## Crystals that contain sulfur compared by density, volume per atom and effective electron mass

For 19 crystals that contain sulfur we tabulate the density, volume per atom and effective electron mass. These are computed results, obtained with PBE+D3(BJ) using VASP 6.6.1. The mean atomic mass is simply read off from the formula of each crystal, not obtained from the calculations.

| crystal | mean atomic mass (u) | density (g/cm³) | volume per atom (Å³) | electron mass (mₑ) |
|---|---|---|---|---|
| W3MoSe2S6 (Cm) | 83 | 7.699 | 17.932 | 0.563 |
| W2MoSe2S4 (Cm) | 83 | 7.640 | 18.107 | 0.571 |
| W3MoSeS7 (P3m1) | 79 | 7.447 | 17.669 | 0.587 |
| Hf3Se2S4 (P-3m1) | 91 | 6.767 | 22.403 | 0.526 |
| WMoS4 (Pmma) | 68 | 6.509 | 17.349 | 0.593 |
| TaReMo2S8 (Pmm2) | 68 | 6.454 | 17.486 | 0.621 |
| Mo2TeS3 (Imm2) | 69 | 6.003 | 19.165 | 0.637 |
| BiSbS3 (C2/m) | 85 | 5.897 | 24.044 | 0.214 |
| Sn4Se5S3 (P3m1) | 80 | 5.778 | 23.132 | 0.306 |
| ZrPtS4 (P2/c) | 69 | 5.727 | 20.033 | 1.124 |
| Sn5Se7S3 (Cm) | 83 | 5.560 | 24.740 | 0.290 |
| ZrSnSe3S (Cm) | 80 | 5.388 | 24.601 | 0.790 |
| HfSn2SeS5 (P3m1) | 73 | 5.320 | 22.722 | 0.479 |
| In3Se2S (Cm) | 89 | 5.225 | 28.309 | 0.088 |
| AsSI (Pnma) | 78 | 4.907 | 26.385 | 0.244 |
| AlGa2In3Se4S2 (Cm) | 74 | 4.785 | 25.762 | 0.132 |
| Ga4TeSeS2 (P3m1) | 69 | 4.724 | 24.149 | 0.128 |
| Se2S (C2) | 63 | 4.402 | 23.889 | 0.205 |
| AlGa2InS4 (P3m1) | 51 | 3.774 | 22.524 | 0.664 |

There is a tendency, rather than a strict rule, for a larger volume per atom to accompany a smaller effective electron mass. One case running against this is ZrSnSe3S, whose volume per atom (24.601 Å³) exceeds that of W3MoSe2S6 (17.932 Å³) while its effective electron mass (0.790 mₑ) is larger than that of W3MoSe2S6 (0.563 mₑ). Another counter-example is given by ZrPtS4 and WMoS4. Although ZrPtS4 has a larger volume per atom (20.033 Å³, against 17.349 Å³ for WMoS4), its effective electron mass of 1.124 mₑ is larger than the 0.593 mₑ found for WMoS4. Compare Sn5Se7S3 and ZrSnSe3S: their volumes per atom are almost equal, at 24.740 Å³ and 24.601 Å³, whereas their effective electron masses differ markedly, at 0.290 mₑ and 0.790 mₑ. For the effective electron mass, the extremes are ZrPtS4 (1.124 mₑ) and In3Se2S (0.088 mₑ), the former being the largest and the latter the smallest.